The distance to the site's neighbours and gap between filled and empty levels of strontium-doped crystals that contain oxygen from calculation

Listed below are the distance to the site's neighbours and gap between filled and empty levels of 16 strontium-doped crystals that contain oxygen. All values were calculated with PBEsol in the unnamed code.

<table>
<tr><th>crystal</th><th>crystal structure</th><th>defect</th><th>mean distance to neighbours (Å)</th><th>gap between filled and empty levels (eV)</th></tr>
<tr><td>MgVO2</td><td>C2/m</td><td>Sr-doped, cell of 32 atoms</td><td>2.3157</td><td>0.00</td></tr>
<tr><td>BaTiO3</td><td>R3m</td><td>Sr-doped, cell of 35 atoms</td><td>2.3194</td><td>0.00</td></tr>
<tr><td>Ba2LaNbO6</td><td>C2/m</td><td>Sr-doped, cell of 40 atoms</td><td>2.4225</td><td>0.00</td></tr>
<tr><td>ZrO2</td><td>P2_1/c</td><td>Sr-doped, cell of 24 atoms</td><td>2.4419</td><td>0.04</td></tr>
<tr><td>Ba3MoO6</td><td>C2/m</td><td>Sr-doped, cell of 40 atoms</td><td>2.4536</td><td>2.02</td></tr>
<tr><td>CaAl2O4</td><td>P2_1/m</td><td>Sr-doped, cell of 28 atoms</td><td>2.4831</td><td>5.00</td></tr>
<tr><td>Ca2NbBiO6</td><td>Amm2</td><td>Sr-doped, cell of 40 atoms</td><td>2.4886</td><td>3.13</td></tr>
<tr><td>K3TaO8</td><td>I-42m</td><td>Sr-doped, cell of 24 atoms</td><td>2.5080</td><td>0.00</td></tr>
<tr><td>LaLuY2O6</td><td>Pm</td><td>Sr-doped, cell of 30 atoms</td><td>2.5746</td><td>0.18</td></tr>
<tr><td>BaCaW2O8</td><td>I-4</td><td>Sr-doped, cell of 48 atoms</td><td>2.6127</td><td>4.30</td></tr>
<tr><td>LiLa2FeO6</td><td>R-3</td><td>Sr-doped, cell of 40 atoms</td><td>2.6565</td><td>0.00</td></tr>
<tr><td>LaScO3</td><td>Pnma</td><td>Sr-doped, cell of 40 atoms</td><td>2.6777</td><td>0.00</td></tr>
<tr><td>KLiTaNbO6</td><td>R3</td><td>Sr-doped, cell of 40 atoms</td><td>2.7491</td><td>0.00</td></tr>
<tr><td>KNbO3</td><td>P4mm</td><td>Sr-doped, cell of 40 atoms</td><td>2.7692</td><td>0.00</td></tr>
<tr><td>K2NbSbO6</td><td>Pmm2</td><td>Sr-doped, cell of 40 atoms</td><td>2.7692</td><td>0.00</td></tr>
<tr><td>BaCaTi2O6</td><td>Amm2</td><td>Sr-doped, cell of 40 atoms</td><td>2.7759</td><td>2.15</td></tr>
</table>

In this set, the gap between filled and empty levels does not follow the distance to the site's neighbours in any clear way.